Tblite 0.8.0 calculations with GFN1-xTB give the Debye temperature, mean nearest-neighbour distance and density listed here for 20 crystals that contain gallium.

```
crystal             elastic Debye temperature (K)  mean nearest-neighbour distance (Å)  density (g/cm³)
MgGa2O4 (Imma)                             507.96                                1.923            5.091
ScGa4InN6 (Cm)                             360.23                                1.975            5.739
ScAlGa6In4N12 (Cm)                         361.75                                2.010            5.603
Al4Ga4As3P5 (Cm)                           366.60                                2.402            3.599
AlGaAsP (Pm)                               350.97                                2.403            3.788
GaAlP2 (Pmn2_1)                            412.01                                2.405            3.004
Al2GaInP4 (Pm)                             372.71                                2.411            3.309
Al2Ga3InP6 (Cm)                            379.97                                2.414            3.458
Al2Ga2SbAsP2 (C2)                          320.95                                2.416            4.061
Al3Ga2InAs5P (Cm)                          284.52                                2.421            4.492
AlGa2In3P6 (Cm)                            324.32                                2.438            4.026
AlGa4As4P (Cm)                             298.04                                2.444            4.556
Ga3In2P5 (R3m)                             330.64                                2.446            4.160
GaInP2 (Cm)                                323.44                                2.447            4.256
Ga3AsP2 (Imm2)                             337.65                                2.448            4.177
Ga5As2P3 (R3m)                             335.25                                2.453            4.261
AlGa5As6 (R3)                              284.00                                2.465            4.834
AlGaIn3P5 (C222_1)                         311.48                                2.488            4.051
AlGa3TlAs5 (R3m)                           233.18                                2.496            5.326
Ga2In3AsP4 (R3m)                           289.35                                2.497            4.598
```

- Where the Debye temperature is higher, the mean nearest-neighbour distance is usually smaller.
- Ga5As2P3 does not fit this trend. Its Debye temperature is higher than that of Al3Ga2InAs5P (335.25 K against 284.52 K), yet its mean nearest-neighbour distance is larger (2.453 Å against 2.421 Å).
- A similar Debye temperature need not mean a similar mean nearest-neighbour distance. ScGa4InN6 has 360.23 K and 1.975 Å, Al4Ga4As3P5 has 366.60 K and 2.402 Å.
- Debye temperature ranges from 233.18 K for AlGa3TlAs5 to 507.96 K for MgGa2O4.